## Calculated densities of states near the Fermi level for crystals that contain germanium

Below are the calculated densities of states near the Fermi level of 18 crystals that contain germanium. The calculations used revTPSS as implemented in VASP. The crystal structures used here had been relaxed beforehand with r2SCAN. The mean atomic mass in the table comes from the formula of each crystal rather than from the calculations.

| crystal | structure | DOS within 0.2 eV of the Fermi level (states/eV per atom) | mean atomic mass (u) |
|---|---|---|---|
| GeC | rock salt | 0.416 | 42 |
| ZrWSiGe | Pmm2 | 0.501 | 94 |
| Ni3PtSi3Ge | Pm | 0.294 | 66 |
| Si4Ge5Pb | I-4m2 | 0.061 | 68 |
| Cs4Ge3S3 | Fmm2 | 0.265 | 85 |
| Ge5C3 | P3m1 | 0.325 | 50 |
| Ti3MoGe2 | P-3m1 | 0.729 | 64 |
| Pd3PtSi2Ge2 | Pm | 0.247 | 89 |
| WMo2Si5Ge | Cm | 0.089 | 65 |
| WMoSi3Ge | P4mm | 0.107 | 73 |
| SiGe2 | P6_3/mmc | 0.430 | 58 |
| ZrTa3Si3Ge | Pm | 0.531 | 99 |
| PtGeSb2TeSe4 | Cm | 0.443 | 106 |
| NiPtSiGe | P2_1/m | 0.363 | 89 |
| Pd2SiGe | Pmc2_1 | 0.288 | 78 |
| SiGeC | P3m1 | 0.184 | 38 |
| GeSb2Te4 | R-3m | 0.330 | 118 |
| Pt4Si3Ge | Pm | 0.237 | 117 |

Within this set, there is no evident tendency linking mean atomic mass with density of states near the Fermi level. Among these crystals, Ti3MoGe2 has the highest density of states near the Fermi level, 0.729 states/eV per atom, and Si4Ge5Pb has the lowest, 0.061 states/eV per atom. Although the mean atomic mass of Ti3MoGe2 (64 u) is close to that of WMo2Si5Ge (65 u), the two differ noticeably in density of states near the Fermi level, with 0.729 states/eV per atom against 0.089 states/eV per atom.